Point defects in crystals that contain nitrogen and their calculated distance to the site's neighbours, density of states near the Fermi level and change in volume per atom

Listed here are 13 point defects in crystals that contain nitrogen with their distance to the site's neighbours, density of states near the Fermi level and change in volume per atom, calculated at the r2SCAN level using VASP.

| crystal | crystal structure | defect | mean distance to neighbours (Å) | DOS within 0.4 eV of the Fermi level (states/eV per atom) | change in volume (%) |
|---|---|---|---|---|---|
| Ti2NbVN4 | Pmmm | 6.25% H | 2.113 | 0.5 | -0.66 |
| Ti3NbN4 | Cmmm | 6.25% C | 2.119 | 0.4 | 0.38 |
| Nb4C3N | P-6m2 | 8.33% W | 2.225 | 0.6 | -0.91 |
| TaNb4N5 | Amm2 | 10% C | 2.231 | 0.3 | 0.47 |
| ZrHf4TiN6 | Cm | 25% Nb | 2.258 | 0.3 | -1.16 |
| NbW2CN2 | Amm2 | 25% O | 2.259 | 0.4 | 1.25 |
| Zr3HfN4 | C2/m | 12.5% C | 2.272 | 0.3 | 1.07 |
| HfWN2 | P-6m2 | Cl-doped, cell of 36 atoms | 2.371 | 0.2 | 2.33 |
| LaNiBN | P4/nmm | 25% F | 2.408 | 0.4 | 2.49 |
| Hf4CN3 | Pm-3m | S-doped, cell of 32 atoms | 2.447 | 0.3 | 2.62 |
| Zr6CN5 | P-3m1 | 5% S | 2.486 | 0.3 | 1.90 |
| Hf4CN2 | I-4m2 | Cl-doped, cell of 35 atoms | 2.488 | 0.4 | 2.71 |
| TaNbCN | R3m | Cl-doped, cell of 28 atoms | 2.580 | 0.4 | 3.51 |

At 3.51 %, the change in volume per atom of Cl-doped TaNbCN is the largest in the set. The smallest change in volume per atom belongs to ZrHf4TiN6 with 25% Nb, with -1.16 %. Crystals with a larger change in volume per atom mostly have a larger distance to the site's neighbours as well.

Ti3NbN4 with 6.25% C does not fit this tendency: its change in volume per atom is larger than that of ZrHf4TiN6 with 25% Nb (0.38 % against -1.16 %), yet its distance to the site's neighbours is smaller (2.119 Å against 2.258 Å). Taking the 3 crystals that contain titanium as a group, I obtain a mean change in volume per atom of -0.48 %, against 1.74 % for all other entries.